# Band gap and effective electron mass of crystals that contain cadmium

Calculated band gap and effective electron mass for 11 crystals that contain cadmium follow. Method: LDA, program: VASP. Before this step, each structure was relaxed with PBEsol. Unlike the other columns, mean atomic mass is fixed by the formula.

| crystal | structure | band gap (eV) | electron mass (mₑ) | mean atomic mass (u) |
|---|---|---|---|---|
| AlInCdTe4 | I-4 | 1.101 | 0.12 | 109.2 |
| Cd6SeS5 | P31m | 0.859 | 0.10 | 76.1 |
| Li2CdSnS4 | Pmn2_1 | 1.842 | 0.25 | 46.7 |
| MgZn2CdSi2O8 | C2 | 2.566 | 0.35 | 32.3 |
| MgCdGeSnO6 | R3 | 1.608 | 0.23 | 42.4 |
| ZnCdW2O8 | P2 | 2.832 | 1.79 | 56.1 |
| ZnBe3Cd2Te3Se3 | P31m | 1.203 | 0.14 | 78.1 |
| ZnCdSiO4 | I2_12_12_1 | 2.092 | 0.32 | 38.6 |
| MgZnCd2S4 | Pm | 1.541 | 0.16 | 55.3 |
| ZnCd3Te4 | P3m1 | 0.584 | 0.06 | 114.1 |
| Cd4SnS6 | Cc | 0.953 | 0.15 | 69.2 |

Of all entries, ZnCdW2O8 shows the largest effective electron mass (1.79 mₑ) and ZnCd3Te4 the smallest (0.06 mₑ). In most pairs of crystals, the one with the larger effective electron mass also has the larger band gap.

Cd4SnS6 and AlInCdTe4 break the pattern. Effective electron mass: 0.15 mₑ for Cd4SnS6, 0.12 mₑ for AlInCdTe4. Band gap: 0.953 eV for Cd4SnS6, 1.101 eV for AlInCdTe4, so the band gap of Cd4SnS6 is smaller. Averaged over the 4 crystals that contain oxygen, effective electron mass is 0.67 mₑ. Over the remaining crystals it is 0.14 mₑ.